# Crystals of space group R-3m that contain sulfur compared by elastic constant C33 and band gap

Listed are 8 crystals of space group R-3m that contain sulfur together with their elastic constant C33 and band gap. The values were calculated in SIESTA 5.4.2 with WC.

| crystal | C33 (GPa) | band gap (eV) |
|---|---|---|
| NaYS2 | 67.86 | 2.113 |
| Pb2SO | 116.07 | 0.000 |
| LiYS2 | 76.95 | 1.716 |
| Sn2SeS3 | 83.94 | 0.553 |
| KYS2 | 76.96 | 2.138 |
| Hg2SeS | 113.72 | 0.000 |
| ZnSnS2 | 116.97 | 0.000 |
| RbYS2 | 82.89 | 2.121 |

A tendency can be seen for the elastic constant C33 to be lower in those crystals whose band gap is larger. KYS2 and NaYS2 illustrate that the relation is not strict: KYS2 has the larger band gap of the two (2.138 eV against 2.113 eV), yet the higher elastic constant C33 (76.96 GPa against 67.86 GPa).

Averaged over the 4 crystals that contain yttrium, the band gap is 2.022 eV. For the others it is 0.138 eV. Going down the group in the series LiYS2 1.716 eV, NaYS2 2.113 eV, KYS2 2.138 eV, RbYS2 2.121 eV, the band gap neither rises nor falls consistently.